Below are 7 crystals with the cubic perovskite structure with their mean nearest-neighbour distance and formation energy. The values were calculated with SevenNet-l3i5, using SevenNet 0.13.0. Unlike the other columns, the mean atomic mass follows directly from the formula.

| crystal | mean nearest-neighbour distance (Å) | mean atomic mass (u) | formation energy (eV/atom) |
|---|---|---|---|
| CaPdH3 | 2.018 | 30 | -0.5076 |
| TiGeO3 | 2.101 | 34 | -1.9348 |
| KNbO3 | 2.196 | 36 | -2.4360 |
| SrGeO3 | 2.089 | 42 | -2.1912 |
| LaGaO3 | 2.118 | 51 | -2.6211 |
| RbPbI3 | 3.443 | 135 | -1.0635 |
| CsPbI3 | 3.456 | 144 | -1.1247 |

As a tendency, a larger mean nearest-neighbour distance goes with a higher mean atomic mass. Not every pair follows the tendency. TiGeO3 has a larger mean nearest-neighbour distance than SrGeO3 (2.101 Å against 2.089 Å), yet its mean atomic mass of 34 u is lower than the 42 u of SrGeO3.